Using PET-OMat-S+D3(BJ) calculations run in UPET 0.3.1, the mean nearest-neighbour distance and density were determined for 13 crystals that contain indium. The results are shown below. The mean atomic mass listed in the table is obtained from the formula, not from the calculations.

| crystal | structure | mean atomic mass (u) | mean nearest-neighbour distance (Å) | density (g/cm³) |
|---|---|---|---|---|
| AlGaIn2P4 | Fmm2 | 56.28 | 2.40 | 4.12 |
| GaInAg2Se4 | I-4 | 89.52 | 2.51 | 5.67 |
| GaInTeSe | R3m | 97.78 | 2.65 | 5.51 |
| AlIn5N6 | P2/m | 57.09 | 2.24 | 7.89 |
| AlInSe2 | Cm | 74.94 | 2.50 | 4.92 |
| Al4GaInP6 | P3m1 | 39.86 | 2.37 | 3.14 |
| InBAsN | Amm2 | 53.64 | 1.73 | 4.55 |
| GaInSbAs | P3m1 | 95.31 | 2.56 | 5.51 |
| Al2In3N5 | Cm | 46.85 | 1.97 | 5.82 |
| Ga4InAs2P3 | P1 | 63.65 | 2.40 | 4.76 |
| GaInSb2 | P-4m2 | 107.02 | 2.71 | 5.58 |
| GaIn3As4 | Pmm2 | 89.23 | 2.56 | 5.47 |
| AlGaIn2N4 | Cm | 47.80 | 1.97 | 5.98 |

The mean nearest-neighbour distance and the mean atomic mass broadly rise together. Where the mean nearest-neighbour distance is larger, the mean atomic mass is usually higher too. A counterexample is provided by Al4GaInP6, whose mean nearest-neighbour distance of 2.37 Å is larger than the 1.73 Å of InBAsN, while its mean atomic mass of 39.86 u is lower than that of InBAsN, which is 53.64 u. Of the crystals listed, GaInSb2 has the largest mean nearest-neighbour distance (2.71 Å), while the smallest mean nearest-neighbour distance belongs to InBAsN (1.73 Å).